**Table of density and volume per atom for crystals of space group P4/mmm**

Below you find the density and volume per atom for 6 crystals of space group P4/mmm. The numbers are calculated values. We used SevenNet-0+D3(BJ) in SevenNet. The mean atomic mass is not a calculated result. It follows from the formula.

| crystal | density (g/cm³) | volume per atom (Å³) | mean atomic mass (u) |
|---|---|---|---|
| LaYAl2O6 | 6.0 | 10.45 | 38 |
| BaSc2ZrO6 | 5.3 | 12.99 | 41 |
| SrSc2ZrO6 | 4.8 | 12.69 | 36 |
| CaSc2ZrO6 | 4.2 | 12.50 | 32 |
| MgSc2ZrO6 | 4.0 | 12.43 | 30 |
| Cs2ScAgCl6 | 3.6 | 29.09 | 63 |

In most cases a higher mean atomic mass goes with a larger volume per atom. The tendency does not always hold. For LaYAl2O6 the mean atomic mass is 38 u, for CaSc2ZrO6 it is 32 u. The volume per atom of LaYAl2O6 is 10.45 Å³, which is smaller than the 12.50 Å³ of CaSc2ZrO6. In the series MgSc2ZrO6 12.43 Å³, CaSc2ZrO6 12.50 Å³, SrSc2ZrO6 12.69 Å³, BaSc2ZrO6 12.99 Å³, one element moves down its group. The volume per atom goes up every time.